The table below lists the volume per atom and formation energy of 7 crystals of space group P4_12_12. All values were calculated with SevenNet-l3i5 in SevenNet.

```
crystal   volume per atom (Å³)  formation energy (eV/atom)
BaPt2Te3                32.843                      -0.786
BaPt2Se3                27.715                      -0.899
BaPt2S3                 24.554                      -1.004
GeO2                    15.807                      -1.614
LiGaO2                  11.674                      -2.019
LiAlO2                  10.809                      -2.744
SiO2                    15.409                      -2.799
```

As a rule, crystals with a higher formation energy also have a larger volume per atom, though the tendency is not strict. LiGaO2 and SiO2 show an exception. The formation energy is higher for LiGaO2 (-2.019 eV/atom, against -2.799 eV/atom for SiO2), yet the volume per atom of LiGaO2 is smaller: 11.674 Å³ against 15.409 Å³. Of the crystals listed, 4 contain oxygen. Their mean volume per atom is 13.425 Å³, while that of the others is 28.371 Å³.